A table of crystals of space group P4/mcc with bulk modulus, lattice parameter c and elastic constant C13

This table lists 6 crystals of space group P4/mcc. For each one it gives the bulk modulus, lattice parameter c and elastic constant C13. All values were calculated with MACE-MPA-0 in MACE.

```
crystal  bulk modulus (GPa)   c (Å)  C13 (GPa)
TaTe4                 38.60  6.6720         14
NbTe4                 43.36  6.6345         19
Mn4CoP               168.78  4.5963        107
Nb4VSi               152.42  5.1968        141
Nb4WSi               172.97  5.2259        156
CoW4P                275.54  4.8623        201
```

Put the bulk modulus next to the elastic constant C13. Mostly, when one goes up, so does the other. But look at Mn4CoP and Nb4VSi. Mn4CoP has the higher bulk modulus, 168.78 GPa against 152.42 GPa. Yet its elastic constant C13 is lower: 107 GPa against 141 GPa. Which crystal has the highest bulk modulus? That's CoW4P, at 275.54 GPa. The lowest belongs to TaTe4, at 38.60 GPa.